## Computed mean nearest-neighbour distance and lattice parameter b of crystals of space group Pmma that contain iridium

Below are 6 crystals of space group Pmma that contain iridium. Their mean nearest-neighbour distance and lattice parameter b come from r2SCAN calculations carried out in VASP 6.6.1. The formula alone fixes the mean atomic mass, so this column is not a calculated result.

```
crystal    mean nearest-neighbour distance (Å)  mean atomic mass (u)   b (Å)
IrMoO5                                    1.90                 52.60  3.7592
IrW                                       2.73                188.03  2.7718
IrMo                                      2.72                144.09  2.7615
PdIr3SiGe                                 2.48                130.63  3.8495
NbIr                                      2.76                142.56  2.8306
TiIr                                      2.66                120.04  2.9111
```

PdIr3SiGe has the largest lattice parameter b in the table, 3.8495 Å, and IrMo the smallest, 2.7615 Å. The lattice parameter b and the mean atomic mass tend to move in opposite directions: a larger lattice parameter b usually means a lower mean atomic mass. The tendency does not hold for IrW and IrMo. Although IrW has the larger lattice parameter b, 2.7718 Å compared with 2.7615 Å, its mean atomic mass of 188.03 u is higher than the 144.09 u of IrMo.